For 8 crystals of space group P3m1, we calculated the formation energy and density with PBEsol in VASP, and the results are gathered in the table below.

| crystal | formation energy (eV/atom) | density (g/cm³) |
|---|---|---|
| Cd3HgSe2S2 | −0.47 | 5.9 |
| Ga6PN5 | −0.45 | 5.7 |
| Ni5Ru3Si2Ge2 | −0.36 | 9.3 |
| Al4Ni3Cu2Ru | −0.30 | 6.3 |
| K5NaP2 | −0.22 | 1.8 |
| CoNiRuGe6 | −0.18 | 7.8 |
| In3SbN2 | 0.08 | 6.9 |
| ZrSi5SnC5 | 0.12 | 4.4 |

Among these crystals, ZrSi5SnC5 has the highest formation energy, at 0.12 eV/atom, and Cd3HgSe2S2 the lowest formation energy, at −0.47 eV/atom. For this set of crystals, the formation energy and the density vary without any clear link between them.